# Table of calculated shear modulus and bulk modulus: crystals of four elements

The table lists the shear modulus and bulk modulus of 11 crystals of four elements, calculated with MACE-MPA-0 in MACE.

```
crystal,shear modulus (GPa),bulk modulus (GPa)
Ga4Te2SeS (Pm),13.8,34
ZnSnPb2Te4 (P2/m),14.0,40
Sc4Pd3PtSb4 (P-43m),39.5,100
YAgPt2O4 (I4/mmm),42.6,171
ZrHfPdP (P2_1/m),51.6,152
NaSn2BiO6 (R3),57.3,109
TiInH2O4 (Pm),60.4,112
LaTaGe2O8 (I-4m2),63.8,170
TiNb2VO8 (Pmmm),70.5,198
Zr2Hf3TiN6 (Cm),133.7,267
ZrTaNbN3 (Cm),158.2,310
```

ZrTaNbN3 has the highest shear modulus in the table, at 158.2 GPa, and Ga4Te2SeS the lowest, at 13.8 GPa. The table shows a tendency for the bulk modulus to increase along with the shear modulus. The tendency does not hold between TiInH2O4 and YAgPt2O4: the shear modulus is 60.4 GPa for TiInH2O4 and 42.6 GPa for YAgPt2O4, but the bulk modulus is 112 GPa for TiInH2O4 and 171 GPa for YAgPt2O4, so TiInH2O4 has the lower bulk modulus. Among the 3 crystals that contain zirconium, the mean shear modulus is 114.5 GPa, against 45.2 GPa for all other entries.